Values of density of states near the Fermi level, distance to the site's neighbours and change in volume per atom are given for 10 point defects in crystals that contain titanium. All were calculated with PBEsol in VASP 6.6.1.

| crystal | crystal structure | defect | DOS within 0.4 eV of the Fermi level (states/eV per atom) | mean distance to neighbours (Å) | change in volume (%) |
|---|---|---|---|---|---|
| Hf5TiC2N4 | C2/m | 10% Zr | 0.28 | 2.2853 | 0.35 |
| TiN | I4/mmm | C-doped, −0.75% biaxial strain in the (001) plane, cell of 32 atoms | 0.39 | 2.0814 | 0.22 |
| Ti5Ga4 | P6_3/mcm | 10% Hf | 1.03 | 2.9342 | 1.92 |
| Ti2ReB2 | P4/mbm | Pb-doped, cell of 30 atoms | 0.30 | 2.7003 | 2.55 |
| TiMoN2 | P3m1 | Sb-doped, cell of 32 atoms | 0.47 | 2.2925 | 2.49 |
| TiW3C2N2 | P3m1 | Si-doped, cell of 32 atoms | 0.35 | 2.3077 | 3.06 |
| Ti2Ta2NbC5 | R3m | 6.67% B | 0.30 | 2.2400 | 0.56 |
| ZrTi2N3 | P-3m1 | Bi-doped, cell of 24 atoms | 0.37 | 2.3565 | 3.32 |
| HfTiCN | R3m | 25% O | 0.31 | 2.2630 | 0.34 |
| Zr2HfTiN2 | Amm2 | B-doped, cell of 24 atoms | 0.53 | 2.2900 | 1.80 |

The largest distance to the site's neighbours in the table belongs to Ti5Ga4 with 10% Hf (2.9342 Å), the smallest distance to the site's neighbours to C-doped TiN (2.0814 Å). A larger change in volume per atom mostly goes with a larger distance to the site's neighbours in this set.

The tendency does not hold in every case. Compare Si-doped TiW3C2N2 and Ti5Ga4 with 10% Hf: the former has the larger change in volume per atom (3.06 % against 1.92 %), but its distance to the site's neighbours is smaller (2.3077 Å against 2.9342 Å). For the 7 entries that contain nitrogen, the mean distance to the site's neighbours is 2.2681 Å, compared with 2.6248 Å for all other entries.